Calculations with optB86b-vdW in VASP supply the band gap and effective electron mass of the 13 crystals of four elements shown below. These calculations start from structures that had been relaxed with PBEsol. The column of mean atomic mass is derived from the chemical formulae rather than from the calculations.

```
crystal             mean atomic mass (u)  band gap (eV)  electron mass (mₑ)
Ca3BPO3 (P6_3/mmc)                 26.25          2.531                 0.3
Ca4SbBr2N (I-4m2)                  56.99          1.370                 0.4
ZrHf2Pb3O9 (Amm2)                  80.92          2.695                 0.3
Mg3Cd4Te6Se (Cm)                   97.65          1.238                 0.1
Al4GaInN6 (Cm)                     31.38          2.370                 0.3
CdPbSeS (R3m)                     107.66          0.541                 0.2
Ba2SiGeF12 (C2/m)                  37.71          6.158                 1.0
BaHfGa2O6 (I-42m)                  55.13          2.753                 0.4
LaLuAl2O6 (I-42m)                  46.38          3.912                 0.7
Al2GaInO6 (Pm)                     33.45          2.571                 0.3
Li4SiGeO6 (Cm)                     18.71          4.279                 0.6
BaHfAl2O6 (I-42m)                  46.58          3.425                 1.7
AlGaCu2O4 (P-3m1)                  35.97          1.474                 0.6
```

As a rule, the effective electron mass and the band gap rise together in this table, although individual crystals may depart from this. Compare AlGaCu2O4 and ZrHf2Pb3O9: the effective electron mass is larger for AlGaCu2O4 (0.6 mₑ against 0.3 mₑ), whereas the band gap of AlGaCu2O4 is smaller (1.474 eV against 2.695 eV). This does not follow the tendency. A further exception is found in Ca4SbBr2N and Ca3BPO3: Ca4SbBr2N has the larger effective electron mass (0.4 mₑ against 0.3 mₑ), yet its band gap (1.370 eV) is smaller than that of Ca3BPO3 (2.531 eV). Taking separately the 3 crystals that contain barium, one obtains a mean effective electron mass of 1.0 mₑ. The remaining crystals give 0.4 mₑ. Of the crystals in the table, BaHfAl2O6 has the largest effective electron mass, at 1.7 mₑ, and Mg3Cd4Te6Se the smallest, at 0.1 mₑ.

Calculations of this kind do not show whether all of these crystals can be made, and some of them exist only on paper.